### Computed maximum atomic spin moment and minimum optical phonon frequency for crystals of two elements

We report here the maximum atomic spin moment and minimum optical phonon frequency of 8 crystals of two elements, as calculated at the rVV10 level in the unnamed plane-wave code. The mean atomic mass given in the table is derived from the composition alone and is not a result of the calculations.

```
crystal  structure  mean atomic mass (u)  max. spin moment of an atom (μB)  min. optical phonon at Γ (cm⁻¹)
CrBr2         C2/m                  70.6                             3.487                               66
CrI3           R-3                 108.2                             2.927                               53
CrBr3          R-3                  72.9                             2.767                               70
CoCl2         R-3m                  43.3                             2.505                              151
CrSe2        P-3m1                  70.0                             2.418                              136
CrS2         P-3m1                  38.7                             2.199                              177
ReTe2         Pa-3                 147.1                             0.560                               64
TiCu     NiAs type                  55.7                             0.432                              122
```

At 177 cm⁻¹, the minimum optical phonon frequency of CrS2 is the highest in the set. The lowest value, 53 cm⁻¹, belongs to CrI3. A higher minimum optical phonon frequency is, on the whole, accompanied by a lower mean atomic mass. This tendency is not without exceptions. CrBr3 has a higher minimum optical phonon frequency than CrBr2 (70 cm⁻¹ against 66 cm⁻¹), yet its mean atomic mass is higher (72.9 u against 70.6 u).